**Table of minimum direct gap and mean nearest-neighbour distance for crystals that contain scandium**

For 10 crystals that contain scandium, the table gives the minimum direct gap and mean nearest-neighbour distance as calculated with PBEsol in GPAW.

```
crystal             minimum direct gap (eV)  mean nearest-neighbour distance (Å)
Sc2GeTe2Se2 (Imm2)                    0.245                                2.695
NaScTi2O6 (P4/mmm)                    1.906                                2.047
ScBr3 (ReO3 type)                     2.456                                2.614
K3ScF6 (Fm-3m)                        6.302                                2.281
Sc2InN3 (C2/m)                        0.802                                2.231
ScAlBi2O6 (P4/mmm)                    1.011                                2.064
LuScO3 (P3m1)                         3.933                                2.144
YScO3 (R3c)                           4.567                                2.090
ScCoO3 (R-3c)                         0.408                                1.914
YScO3 (P3m1)                          4.033                                2.150
```

Sc2GeTe2Se2 tops the table in mean nearest-neighbour distance with 2.695 Å, while ScCoO3 is at the bottom with 1.914 Å. The mean nearest-neighbour distance says little about the minimum direct gap in this set of crystals. ScAlBi2O6 and YScO3 (R3c) have nearly the same mean nearest-neighbour distance (2.064 Å and 2.090 Å) but clearly different minimum direct gap: 1.011 eV against 4.567 eV.